Calculated volume per atom, density and formation energy are given for 8 crystals of space group P4/mmm. The calculations were done with r2SCAN in the unnamed plane-wave code. The mean atomic mass is fixed by the formula. It is not obtained from the calculations.

```
crystal    mean atomic mass (u)  volume per atom (Å³)  density (g/cm³)  formation energy (eV/atom)
Ba2YCu3O6                  54.2                14.683            6.128                      -2.125
HfTiPd6                   108.1                15.264           11.761                      -0.765
Ti2AlMo                    54.7                16.044            5.658                      -0.371
Ta3Al5                     84.7                16.149            8.711                      -0.278
Ni5Si3Ge2                  52.3                11.757            7.386                      -0.145
NbAlMo2                    77.9                16.120            8.030                      -0.085
NbV3                       61.4                14.509            7.031                       0.065
CuSn3                     104.9                22.847            7.625                       0.248
```

On the whole, the density is higher in crystals whose mean atomic mass is higher. The trend is not without exceptions. One exception is Ti2AlMo compared with Ni5Si3Ge2: Ti2AlMo has the higher mean atomic mass of the two (54.7 u against 52.3 u), yet its density is lower (5.658 g/cm³ against 7.386 g/cm³). In Ti2AlMo, the atoms are heavier on average than in Ni5Si3Ge2. They also take up more room, with 16.044 Å³ per atom against 11.757 Å³. Because density is mean atomic mass divided by volume per atom, this larger volume makes Ti2AlMo the less dense of the two.